This table lists the Debye temperature, Young's modulus and formation energy of 14 crystals that contain tellurium. All values were calculated with MACE-MPA-0+D3(BJ) in MACE 0.3.16.

```
crystal           structure  elastic Debye temperature (K)  Young's modulus (GPa)  formation energy (eV/atom)
Mg2TeSe                R-3m                            325                     91                       −1.05
BaSrTeO              P4/mmm                            248                     68                       −1.83
Zn2Be3Cd2Te7            R3m                            209                     52                       −0.27
Zn2Cd2Te3Se             R3m                            174                     40                       −0.38
LiInBi4Sb4Te14         P2/m                            168                     47                       −0.25
Cd4TeSe2S                Cm                            162                     33                       −0.53
Zn3Hg3Te5Se            P3m1                            159                     41                       −0.23
InAgTeS                  P1                            151                     29                       −0.31
MgCd2HgTe4               Cm                            145                     31                       −0.40
CdAg2SiTe4            I-42m                            145                     29                       −0.09
Cd4Hg4Te6SeS           Pmm2                            141                     33                       −0.26
CdTe            zinc blende                            140                     29                       −0.36
Hg7Te5S2                 Cm                            129                     32                       −0.11
Sb4Te3S3             P2_1/m                            120                     18                       −0.21
```

There is a trend here. As the Debye temperature goes up, the Young's modulus tends to go up too. Expect some exceptions. The trend does not hold for every pair. Compare InAgTeS with Cd4Hg4Te6SeS. The Debye temperature of InAgTeS is 151 K, that of Cd4Hg4Te6SeS is 141 K. But the Young's modulus of InAgTeS is lower, at 29 GPa against 33 GPa.

Look also at CdAg2SiTe4 and Hg7Te5S2. Here CdAg2SiTe4 has the higher Debye temperature of the two, with 145 K against 129 K. Still, its Young's modulus of 29 GPa is lower than the 32 GPa found for Hg7Te5S2. Start with the extremes. Mg2TeSe has the highest Young's modulus in the table, at 91 GPa. Sb4Te3S3 has the lowest, at 18 GPa. Look at the 5 crystals that contain sulfur. On average their Young's modulus is 29 GPa. For all the others it is 48 GPa.